This page collects calculated effective electron mass and minimum direct gap for 8 crystals of three elements. The calculations used SCAN in VASP. We did not relax the structures again here. They had already been relaxed with PBE. Note on the mass column: these values come from the formulas, not from the calculations.

```
crystal   structure  electron mass (mₑ)  minimum direct gap (eV)  mean atomic mass (u)
TiSiO4        F-43m                4.03                    4.694                  23.3
AlInO3          R32                0.27                    3.160                  38.0
Hf3SnO8        Pmm2                0.46                    3.142                  65.2
Zr3GeO8        P2/m                0.60                    2.720                  39.5
MgZnTe2       P-4m2                0.15                    1.858                  86.2
Ag3BrCl2       Immm                0.26                    1.684                  79.1
ZnGeN2         R-3m                0.36                    1.275                  41.5
Zn3CdO4        P3m1                0.12                    0.480                  46.6
```

Crystals with a larger effective electron mass mostly have a larger minimum direct gap as well. An example against the trend: Zr3GeO8 has an effective electron mass of 0.60 mₑ, AlInO3 one of 0.27 mₑ. The minimum direct gap of Zr3GeO8 is 2.720 eV, which is smaller than 3.160 eV for AlInO3. The tendency also fails for ZnGeN2 and MgZnTe2. ZnGeN2 has a larger effective electron mass than MgZnTe2 (0.36 mₑ vs. 0.15 mₑ). Its minimum direct gap, however, is smaller than that of MgZnTe2 (1.275 eV vs. 1.858 eV). The largest effective electron mass in the table belongs to TiSiO4, at 4.03 mₑ. The smallest belongs to Zn3CdO4, at 0.12 mₑ.